# Bulk modulus and elastic constant C13 of crystals that contain sulfur

For 8 crystals that contain sulfur, bulk modulus and elastic constant C13 were calculated with PET-OMAD-S, using UPET.

| crystal | structure | bulk modulus (GPa) | C13 (GPa) |
|---|---|---|---|
| In3SbS3 | R3c | 45 | 33 |
| Cd6Te2SeS3 | P3m1 | 50 | 37 |
| Zn2SeS | R3m | 69 | 41 |
| BeCdSeS | R3m | 64 | 42 |
| CdZnS2 | P3m1 | 66 | 46 |
| Zn3Be2Hg3S8 | P3m1 | 69 | 48 |
| MgHg2SeS2 | I-4m2 | 54 | 49 |
| Zn4CdS5 | I-4m2 | 72 | 61 |

Zn4CdS5 has the highest bulk modulus in the table, 72 GPa, and In3SbS3 the lowest, 45 GPa. Where the elastic constant C13 is higher, the bulk modulus is usually higher too. The trend fails for MgHg2SeS2 against Zn2SeS. Elastic constant C13: 49 GPa and 41 GPa. Bulk modulus: 54 GPa and 69 GPa. So MgHg2SeS2 has the higher elastic constant C13, yet its bulk modulus is lower. 4 crystals here contain zinc. Their bulk modulus averages 69 GPa, against 53 GPa for the others.